### Calculated values of lattice parameter a and Fermi velocity across crystals of the CsCl type

The table below collects the lattice parameter a and Fermi velocity for 12 crystals of the CsCl type. Every value comes from an optB86b-vdW calculation carried out in VASP 6.6.1.

| crystal | a (Å) | mean Fermi velocity (×10⁵ m/s) |
|---|---|---|
| ZnAu | 3.1599 | 15.32 |
| InPd | 3.2753 | 9.69 |
| MgPd | 3.1566 | 7.97 |
| NiSi | 2.8273 | 6.82 |
| CaPd | 3.4903 | 6.37 |
| BePd | 2.8176 | 6.05 |
| YCu | 3.4464 | 5.79 |
| MnPt | 3.0975 | 5.77 |
| AlRu | 2.9912 | 5.53 |
| ThBi | 3.9146 | 3.75 |
| YZn | 3.5432 | 2.94 |
| FePd | 3.0198 | 2.75 |

The Fermi velocities do not follow the lattice parameters a in any clear way across this set. The lattice parameter a ranges from 2.8176 Å for BePd up to 3.9146 Å for ThBi.

The lattice parameter a increases throughout the series BePd 2.8176 Å, MgPd 3.1566 Å, CaPd 3.4903 Å, in which only one element changes, going down its group. The lattice parameter a hardly separates ZnAu (3.1599 Å) from MgPd (3.1566 Å), while the Fermi velocity does: 15.32 ×10⁵ m/s against 7.97 ×10⁵ m/s.